**Computed Fermi velocity and density of states near the Fermi level for crystals of two elements**

We ran PW91+SOC calculations in FLEUR MaX-R8.1 for 9 crystals of two elements. The table shows the resulting Fermi velocity and density of states near the Fermi level. The structures were relaxed beforehand with PBEsol. Unlike the other columns, the mean atomic mass follows directly from the formula.

| crystal | mean Fermi velocity (×10⁵ m/s) | DOS within 0.2 eV of the Fermi level (states/eV per atom) | mean atomic mass (u) |
|---|---|---|---|
| ScS (rock salt) | 7.37 | 0.5 | 38.5 |
| YS (rock salt) | 8.91 | 0.4 | 60.5 |
| ZrS (P4/nmm) | 5.42 | 0.6 | 61.6 |
| ZrCu (P4/nmm) | 4.95 | 0.6 | 77.4 |
| LaS (rock salt) | 7.04 | 0.6 | 85.5 |
| ZrAg (P4/nmm) | 5.00 | 0.6 | 99.5 |
| AgMo (Pmma) | 3.84 | 0.8 | 101.9 |
| ZrIn (P4/nmm) | 3.08 | 1.2 | 103.0 |
| HfRu (CsCl type) | 7.10 | 0.2 | 139.8 |

In most cases, the crystal with the higher density of states near the Fermi level has the lower Fermi velocity. Not all crystals follow this. ScS has a higher density of states near the Fermi level than HfRu, 0.5 states/eV per atom against 0.2 states/eV per atom. Its Fermi velocity, 7.37 ×10⁵ m/s, is still higher than the 7.10 ×10⁵ m/s of HfRu.